For 16 crystals of space group P-1 the volume per atom, bulk modulus and shear modulus were computed with MACE-MPA-0, using MACE 0.3.16, and the results are listed below.

```
crystal        volume per atom (Å³)  bulk modulus (GPa)  shear modulus (GPa)
CrWMo2B16                      8.35               281.1               214.63
TiW2MoSi8                     13.50               239.2               167.02
SiGeSn2O8                     10.59               198.9               113.98
Hf2SiSnO8                     10.46               230.2                93.22
Fe2SbAsS2                     15.46               126.3                88.80
Y5Al3O12                      11.56               168.1                84.71
Hf2TiNbO8                     12.18               194.6                83.94
Sc2Al4GaInO12                 10.70               141.7                63.72
In2PO5                        13.18                87.5                44.95
CoCuAs2P2                     15.86               102.2                44.84
In2AsO5                       13.92                81.7                40.54
Li8WSnO8                      11.62                65.8                36.46
Ca3CdC4O12                    12.75                75.1                29.87
Ba2ZrHfAg4O8                  18.73                80.8                26.83
Li4Sc2BiSbS8                  19.70                47.6                25.21
Ba2NaCu2AgO4                  19.00                41.4                13.29
```

The volume per atom and the shear modulus broadly run in opposite directions here. A larger volume per atom usually means a lower shear modulus, though not in every case. The trend does not hold everywhere. TiW2MoSi8 has a larger volume per atom than Sc2Al4GaInO12 (13.50 Å³ vs. 10.70 Å³), and still its shear modulus (167.02 GPa) is higher than that of Sc2Al4GaInO12 (63.72 GPa). If you take only the 3 crystals that contain tin, their mean volume per atom is 10.89 Å³. For the others it is 14.22 Å³.